# Crystals that contain carbon, with computed mean nearest-neighbour distance and density

Calculations with AM05 in VASP 6.6.1 were carried out for 13 crystals that contain carbon, and the resulting mean nearest-neighbour distance and density are tabulated below. The column of mean atomic masses was derived from the formulas, not from the calculations.

| crystal | mean atomic mass (u) | mean nearest-neighbour distance (Å) | density (g/cm³) |
|---|---|---|---|
| HfTa2C3 (P-3m1) | 96.1 | 2.2336 | 14.15 |
| TaNb2C3 (P-3m1) | 67.1 | 2.2187 | 10.09 |
| TaVSiC (R3m) | 68.0 | 2.2039 | 8.99 |
| Nb3C2N (P6_322) | 52.8 | 2.2208 | 8.03 |
| NbC (rock salt) | 52.5 | 2.2203 | 7.96 |
| Nb6C5N (P-31m) | 52.6 | 2.2209 | 7.94 |
| Zn2C (antifluorite) | 47.6 | 2.2221 | 7.02 |
| Ge3C (P-3m1) | 57.5 | 2.0982 | 5.50 |
| Ti4CN3 (Pm-3m) | 30.7 | 2.1107 | 5.42 |
| Si3GeC4 (Cm) | 25.6 | 1.8941 | 3.95 |
| Si2GeC (Cm) | 35.2 | 2.0293 | 3.92 |
| Sc2BC2 (I4/mmm) | 24.9 | 1.7763 | 3.59 |
| Al4C3 (R-3m) | 20.6 | 1.9649 | 2.98 |

The mean nearest-neighbour distance and the density are seen to rise together in most cases, so that crystals with a larger mean nearest-neighbour distance tend to show a higher density. If Zn2C is compared with TaNb2C3, the tendency is seen to be reversed. The mean nearest-neighbour distance of Zn2C (2.2221 Å) is larger than that of TaNb2C3 (2.2187 Å), whereas its density (7.02 g/cm³) is lower than that of TaNb2C3 (10.09 g/cm³). Another case of this kind is found when Nb6C5N is compared with TaVSiC. The larger mean nearest-neighbour distance belongs to Nb6C5N (2.2209 Å versus 2.2039 Å), but a density of 7.94 g/cm³ is obtained for it, which is lower than the 8.99 g/cm³ of TaVSiC. With mean nearest-neighbour distance values of 2.2336 Å and 2.2209 Å, HfTa2C3 and Nb6C5N are nearly matched, but the density of HfTa2C3 (14.15 g/cm³) differs clearly from that of Nb6C5N (7.94 g/cm³).